The table lists the volume per atom, density and Debye temperature of 11 crystals of four elements, calculated with MACE-MPA-0+D3(BJ) in MACE 0.3.16.

```
crystal      structure  volume per atom (Å³)  density (g/cm³)  elastic Debye temperature (K)
Li6AsPO8            Pm                  10.1            2.818                            585
HfSi2GeO8           C2                  16.0            3.768                            293
CaAlGa3O7           P1                  13.4            3.995                            428
ScNbSi2O8        I-4m2                  10.7            4.181                            705
ScZnAlO4          Imma                  10.8            4.416                            644
Sc3AlGaN5         I4mm                  10.5            4.787                            807
In2CdSe3S           P1                  27.9            5.189                            185
GaIn3Sb2As2      P-4m2                  30.2            5.549                            205
ErYV2O8            I-4                  12.0            5.609                            470
BaTi2SnO6       P4/mmm                  12.5            5.949                            546
LuTaSi2O8          I-4                   9.8            7.608                            583
```

The highest Debye temperature in the table belongs to Sc3AlGaN5 (807 K), the lowest to In2CdSe3S (185 K). Where the volume per atom is larger, the Debye temperature is mostly lower. Compare ScNbSi2O8 and LuTaSi2O8. The volume per atom is larger for ScNbSi2O8 (10.7 Å³) than for LuTaSi2O8 (9.8 Å³), while the Debye temperature is higher for ScNbSi2O8 (705 K) than for LuTaSi2O8 (583 K). Some of these crystals exist only on paper. Calculations of this kind do not show which of them can be made.